We ran PET-OMat-S calculations in UPET 0.3.1 for 11 crystals that contain tin. The table shows the resulting transverse speed of sound and volume per atom.

| crystal | structure | transverse speed of sound (km/s) | volume per atom (Å³) |
|---|---|---|---|
| TiVCo4Sn2 | P4/mmm | 3.20 | 13.85 |
| Ge3Sn3N8 | R3 | 3.06 | 13.58 |
| TaV2Mn3Sn2 | Amm2 | 2.48 | 15.56 |
| Cd2SnS3 | P-3m1 | 2.19 | 22.24 |
| Ni2Sn | P6_3/mmc | 2.05 | 13.99 |
| TiSnPbC | P3m1 | 1.95 | 21.45 |
| Cd4SnSe5 | R-3m | 1.95 | 24.55 |
| PtSn3Se8 | R-3m | 1.76 | 27.19 |
| Cu5AgSn6 | R-3 | 1.76 | 20.28 |
| GeSnTeSe | R3m | 1.70 | 28.49 |
| CoAu3Sn4 | P2/m | 1.44 | 21.79 |

Of all crystals here, GeSnTeSe has the largest volume per atom (28.49 Å³) and Ge3Sn3N8 the smallest volume per atom (13.58 Å³). Where the transverse speed of sound is higher, the volume per atom is usually smaller. Not all crystals follow this. Cd2SnS3 has a higher transverse speed of sound than Cu5AgSn6, 2.19 km/s against 1.76 km/s. Its volume per atom, 22.24 Å³, is still larger than the 20.28 Å³ of Cu5AgSn6. For the 3 crystals that contain selenium, the volume per atom averages 26.74 Å³. The remaining crystals average 17.84 Å³.